# Minimum direct gap and effective hole mass in a set of crystals with the zinc-blende structure

The following table covers 12 crystals with the zinc-blende structure. Their minimum direct gap and effective hole mass are not measured values but results of GLLB-SC calculations that I carried out with GPAW 26.7.0. I took the structures from an earlier relaxation with r2SCAN.

```
crystal,minimum direct gap (eV),hole mass (mₑ)
BN,11.3,0.896
CuBr,2.1,0.592
SiC,5.6,0.508
CuI,2.6,0.402
AlP,4.7,0.393
BeTe,4.9,0.300
AlAs,3.3,0.286
GaP,3.0,0.240
BAs,3.9,0.229
ZnTe,2.0,0.210
InP,1.4,0.173
SiSn,1.2,0.114
```

Where one crystal has a larger minimum direct gap than another, its effective hole mass is in most cases larger too. The tendency does not hold for BeTe and CuBr. The minimum direct gap is 4.9 eV for BeTe and 2.1 eV for CuBr, so it is larger for BeTe, whereas the effective hole mass of BeTe (0.300 mₑ) is smaller than that of CuBr (0.592 mₑ). The effective hole mass decreases steadily along AlP 0.393 mₑ, GaP 0.240 mₑ, InP 0.173 mₑ, where only one element changes, descending one group.